The 9 point defects in crystals that contain iodine in the following table were each treated with r2SCAN in the unnamed code, and the table shows the calculated gap between filled and empty levels and substitution energy.

```
crystal,crystal structure,defect,gap between filled and empty levels (eV),substitution energy (eV)
Cs2PtI6,Fm-3m,"Ga-doped, cell of 36 atoms",0.000,-0.2
Mg2AsI,P3m1,"Au-doped, −0.75% biaxial strain in the (0001) plane, cell of 36 atoms",0.000,2.0
K3I2Cl,P-3m1,"Te-doped, cell of 24 atoms",0.000,2.7
Cs2SnI5Br,I4mm,"Nb-doped, cell of 36 atoms",0.027,-1.0
MgCdPI,P3m1,"As-doped, −1% biaxial strain in the (0001) plane, cell of 36 atoms",0.762,0.0
Ba2I2O,Ibam,"P-doped, cell of 50 atoms",0.920,5.8
ZnAg2I4,Pmn2_1,"Bi-doped, cell of 28 atoms",1.004,1.9
ThSnI6,P-31c,"Zr-doped, cell of 32 atoms",1.456,1.8
ZnI2,–,"Br-doped, sheet, cell of 36 atoms",3.287,-0.4
```

The substitution energy and the gap between filled and empty levels do not appear to be related in any clear way for these crystals.

Each defect is neutral, and its energy is calculated with the pure elements as the source or sink of atoms.